**Calculated formation energy, band gap and volume per atom across crystals of space group P1**

For 10 crystals of space group P1, the table gives the formation energy, band gap and volume per atom that VASP yields at the PBEsol level.

| crystal | formation energy (eV/atom) | band gap (eV) | volume per atom (Å³) |
|---|---|---|---|
| LaScTaNbO8 | -3.19 | 3.49 | 12.23 |
| ScTa2AlO8 | -3.12 | 3.09 | 10.37 |
| Na3LiVInO6 | -1.94 | 2.58 | 14.50 |
| SiGeC2O8 | -1.61 | 4.74 | 12.30 |
| ZrHfV2S8 | -1.07 | 0.00 | 17.44 |
| Hf2Sn2SeS7 | -0.87 | 0.25 | 20.21 |
| Al3Ga3PN5 | -0.82 | 1.64 | 12.20 |
| Sn6TeSe3S4 | -0.37 | 0.00 | 26.68 |
| PdPt3Te7Se | -0.30 | 0.00 | 23.18 |
| Al3GaIn8P12 | -0.30 | 1.07 | 23.58 |

Where the formation energy is higher, the volume per atom is usually larger too. An exception is Al3Ga3PN5, whose formation energy of -0.82 eV/atom is higher than that of Na3LiVInO6 (-1.94 eV/atom), while its volume per atom, 12.20 Å³, is smaller than that of Na3LiVInO6, 14.50 Å³. For the 4 crystals that contain oxygen, the mean formation energy is -2.46 eV/atom, while the remaining crystals average -0.62 eV/atom.